**Calculated density and volume per atom for crystals of space group P6_3/mmc**

Below are calculated values of the density and volume per atom for 7 crystals of space group P6_3/mmc. The method throughout was LDA, run in VASP. Unlike the other columns, the mean atomic mass is not a computed quantity but follows from the formula.

```
crystal  density (g/cm³)  mean atomic mass (u)  volume per atom (Å³)
CdTe                6.27                120.00                  31.8
CaGa2               5.05                 59.84                  19.7
Na2Pt               6.93                 80.35                  19.2
Ti3Al               4.53                 42.65                  15.6
CaO                 2.99                 28.04                  15.6
Ti2AlN              4.51                 34.18                  12.6
Re2C               18.81                128.14                  11.3
```

Mean atomic mass and density broadly go together here: a higher mean atomic mass usually comes with a higher density. Compare CdTe and Na2Pt. Although CdTe has the higher mean atomic mass (120.00 u, with 80.35 u for Na2Pt), its density is lower, at 6.27 g/cm³ against 6.93 g/cm³. The atoms of CdTe are heavier than those of Na2Pt but occupy 31.8 Å³ each against 19.2 Å³. The extra room is what makes CdTe the less dense crystal. The density is highest for Re2C (18.81 g/cm³) and lowest for CaO (2.99 g/cm³).